Below you find the electron affinity, band gap and ionisation energy for 12 films with (001) faces that contain fluorine. The numbers are calculated values. We used PBEsol in GPAW 26.7.0.

| crystal | crystal structure | film | electron affinity (eV) | band gap (eV) | ionisation energy (eV) |
|---|---|---|---|---|---|
| KF(001) | rock salt | 16.0 Å | 0.69 | 5.4 | 6.06 |
| K2MgH2F2(001) | I4/mmm | 19.9 Å | 0.70 | 3.6 | 4.28 |
| Rb2CaH3F(001) | – | 15 Å, F at the surface | 0.70 | 3.0 | 3.66 |
| Sr4H7F(001) | – | 14 Å, F at the surface | 1.13 | 3.0 | 4.11 |
| Ba2Cl3F(001) | – | 9 Å, F at the surface | 1.24 | 4.9 | 6.14 |
| NaBF4(001) | Cmcm | 3.4 Å | 1.58 | 7.5 | 9.04 |
| RbSO2F(001) | P2_1/m | 13.6 Å | 2.25 | 4.0 | 6.28 |
| NaAsHF5(001) | – | 8 Å, H at the surface | 2.57 | 5.6 | 8.13 |
| CaZnF4(001) | I4_1/a | 11.0 Å | 3.29 | 5.0 | 8.29 |
| ZnF2(001) | – | 8 Å, Zn at the surface | 4.03 | 3.5 | 7.48 |
| NaAsClF5(001) | – | 8 Å, Cl at the surface | 4.49 | 3.7 | 8.14 |
| NaAsF6(001) | Fm-3m | 12.1 Å | 4.57 | 5.1 | 9.66 |

The ionisation energy spans a range from 3.66 eV for Rb2CaH3F(001) to 9.66 eV for NaAsF6(001). In most cases a larger electron affinity goes with a higher ionisation energy. Compare ZnF2(001) with NaBF4(001). The electron affinity is 4.03 eV for ZnF2(001) and 1.58 eV for NaBF4(001). By the tendency, you would expect the opposite of what we find: the ionisation energy of ZnF2(001) is lower, 7.48 eV against 9.04 eV. The mean ionisation energy is 8.74 eV for the 4 crystals that contain sodium. It is 5.79 eV for all the others.